## Work function and density of states near the Fermi level across a set of films that contain molybdenum

For 10 films that contain molybdenum we list here the work function and density of states near the Fermi level, which were obtained from calculations with PBEsol, carried out in Quantum ESPRESSO 7.5. The geometries on which these values rest were obtained earlier by relaxation with PBE.

| crystal | crystal structure | film | work function (eV) | DOS within 0.2 eV of the Fermi level (states/eV per atom) |
|---|---|---|---|---|
| Ti9Mo2(10-10) | – | 14 Å, Mo at the surface | 4.4 | 1.312 |
| MoAsP(010) | Cmc2_1 | 11.6 Å | 4.8 | 0.355 |
| MoP(11-20) | WC type | 9.7 Å | 4.6 | 0.901 |
| Mo3P2N(11-20) | – | 10 Å, N at the surface | 4.1 | 0.746 |
| TiMoN2(11-20) | P-6m2 | 8.7 Å | 4.1 | 0.673 |
| NbWMo(010) | Fmm2 | 6.8 Å | 4.8 | 1.145 |
| Ta5Mo2N7(11-20) | – | 10 Å, Mo at the surface | 4.5 | 0.456 |
| Ni4Mo(110) | I4/m | 12.2 Å | 4.6 | 1.174 |
| Mo3SbP2(11-20) | – | 10 Å, Sb at the surface | 4.7 | 0.776 |
| W2Mo(001) | Fmmm | 13.5 Å | 4.9 | 0.639 |

Among these crystals the density of states near the Fermi level is highest for Ti9Mo2(10-10), at 1.312 states/eV per atom, and lowest for MoAsP(010), at 0.355 states/eV per atom. The density of states near the Fermi level and the work function of these crystals do not appear to be related in any clear way. A mean density of states near the Fermi level of 0.625 states/eV per atom is found for the 3 crystals that contain nitrogen, and of 0.900 states/eV per atom for the rest.